### Crystals of space group F-43m compared by degree of spin polarisation near the Fermi level, maximum atomic spin moment and density of states near the Fermi level

The following table gathers the degree of spin polarisation near the Fermi level, maximum atomic spin moment and density of states near the Fermi level of 10 crystals of space group F-43m. All values come from calculations with PBEsol, carried out in FLEUR. Before these calculations were made, the crystal structures had been relaxed with a different method, r2SCAN.

| crystal | degree of spin polarisation (%) | max. spin moment of an atom (μB) | DOS within 0.2 eV of the Fermi level (states/eV per atom) |
|---|---|---|---|
| Ni2CuAg | 50.91 | 0.29 | 1.301 |
| InCoAgAu | 64.29 | 1.25 | 1.068 |
| GaFe2Co | 37.85 | 2.58 | 0.872 |
| Fe2CoPb | 44.08 | 2.78 | 0.859 |
| Fe2NiSn | 44.92 | 2.76 | 0.774 |
| Fe2RuSn | 47.45 | 2.88 | 0.668 |
| Fe2IrSn | 16.07 | 2.92 | 0.606 |
| Fe2PtSn | 34.57 | 2.92 | 0.575 |
| Fe2CoGe | 17.19 | 2.67 | 0.529 |
| Fe2CoSi | 47.95 | 2.63 | 0.415 |

Although the maximum atomic spin moment of Fe2RuSn, 2.88 μB, is close to that of Fe2IrSn, 2.92 μB, the degree of spin polarisation near the Fermi level of the two is clearly different: 47.45 % against 16.07 %. On the whole, crystals with a larger maximum atomic spin moment tend to have a lower degree of spin polarisation near the Fermi level, although the trend is not without exceptions.

Looking closely, Fe2RuSn and GaFe2Co do not fit the pattern. The maximum atomic spin moment is 2.88 μB for Fe2RuSn and 2.58 μB for GaFe2Co, while the degree of spin polarisation near the Fermi level is 47.45 % for Fe2RuSn and 37.85 % for GaFe2Co, so the degree of spin polarisation near the Fermi level of Fe2RuSn is higher. The 4 crystals that contain tin have a mean maximum atomic spin moment of 2.87 μB, while the remaining ones average 2.03 μB.